# Crystals of space group I-4m2: net spin moment per atom and band gap

For 6 crystals of space group I-4m2, this entry gives net spin moment per atom and band gap as obtained from PBEsol calculations in SIESTA. Relaxed structures served as input, obtained beforehand with PBE. The mean atomic mass is not a calculated result. It follows from the chemical formula.

```
crystal    mean atomic mass (u)  net moment per atom (μB)  band gap (eV)
NbFeO4                     35.5                      0.00          0.751
FeSbO4                     40.3                      0.00          1.322
VFeO4                      28.5                      0.00          0.000
TaFeO4                     50.1                      0.00          1.091
TiVO4                      27.1                      0.16          0.000
Li2MnFeO4                  23.6                      1.01          0.000
```

Down one group of the periodic table, with only one element changed, the band gap rises at each step: VFeO4 0.000 eV, NbFeO4 0.751 eV, TaFeO4 1.091 eV. Crystals with a larger band gap tend to have a higher mean atomic mass as well. FeSbO4 runs against this tendency: its band gap of 1.322 eV is larger than that of TaFeO4 (1.091 eV), yet its mean atomic mass, 40.3 u, is lower than the 50.1 u of TaFeO4.